### Computed static permittivity and lattice parameter a across crystals of space group P-43m that contain selenium

For 11 crystals of space group P-43m that contain selenium, static permittivity and lattice parameter a were calculated with the unnamed plane-wave code at the r2SCAN level, and the results are collected below.

| crystal | static relative permittivity | a (Å) |
|---|---|---|
| TaCu3Se4 | 7 | 5.667 |
| Be4SeS3 | 7 | 4.942 |
| NbCu3Se4 | 7 | 5.663 |
| Mg3ZnSe4 | 7 | 5.878 |
| Be4Se3S | 7 | 5.089 |
| ZnBe3Se4 | 8 | 5.294 |
| CsK3Na4Se4 | 8 | 7.439 |
| Zn4SeS3 | 9 | 5.458 |
| Zn3BeSe4 | 9 | 5.540 |
| Cd4SeS3 | 9 | 5.941 |
| Be4Se3O | 10 | 4.834 |

Among these crystals, CsK3Na4Se4 has the largest lattice parameter a (7.439 Å) and Be4Se3O the smallest (4.834 Å). Across these crystals, static permittivity does not follow lattice parameter a in any obvious way.